Calculated density of states near the Fermi level and surface energy of films that contain carbon

The table collects the calculated density of states near the Fermi level and surface energy of 7 films that contain carbon, obtained with LDA as implemented in Quantum ESPRESSO.

```
crystal          crystal structure    film  DOS within 0.2 eV of the Fermi level (states/eV per atom)  surface energy (J/m²)
Ge3C(11-20)                   P3m1   5.4 Å                                                      0.179                  0.618
NbC(001)                 rock salt  17.7 Å                                                      0.377                  1.824
TaNbC2(11-20)                P-6m2   9.2 Å                                                      0.360                  2.650
RbC8(10-10)                 P6/mmm  17.1 Å                                                      0.430                  3.025
Ta2Nb2BC(10-10)              P-3m1  10.8 Å                                                      0.722                  3.525
Ta2VC3(001)                   Immm  18.3 Å                                                      0.514                  4.028
WMo2C3(11-20)                P-6m2   5.8 Å                                                      0.572                  4.082
```

Values of the surface energy range from 0.618 J/m² for Ge3C(11-20) to 4.082 J/m² for WMo2C3(11-20). A broad positive relation between surface energy and density of states near the Fermi level is seen: the crystals with a higher surface energy mostly show a higher density of states near the Fermi level. An exception to this tendency is provided by TaNbC2(11-20) and NbC(001): TaNbC2(11-20) has the higher surface energy of the two (2.650 J/m² against 1.824 J/m²), yet its density of states near the Fermi level (0.360 states/eV per atom) is lower than that of NbC(001) (0.377 states/eV per atom).